Sheets that contain tellurium and their calculated band gap and mean nearest-neighbour distance

Let's start with the table. It holds the band gap and mean nearest-neighbour distance of 10 sheets that contain tellurium, all computed with PBE+D3 in VASP 6.6.1.

```
crystal,form,band gap (eV),mean nearest-neighbour distance (Å)
LiGaTe2,single layer,0.000,2.70
NaGaTe2,single layer,0.000,2.90
Cu2TeS,single layer,0.000,2.38
BiTeCl,3 layers,0.287,2.98
Bi2Te3,3 layers,0.424,3.11
BiSbTe3,"turned 180°, Te over a deeper Te",0.501,3.07
GaTlTe2,single layer,0.541,2.73
Cu2Te4BrCl,single layer,0.855,2.46
CuTe2Br,single layer,0.869,2.51
Ga6Te3Se2S,single layer,1.137,2.50
```

The mean nearest-neighbour distance spans from 2.38 Å for Cu2TeS up to 3.11 Å for Bi2Te3. Sorting by band gap tells you little about the mean nearest-neighbour distance. The two don't follow each other in any obvious way in this set.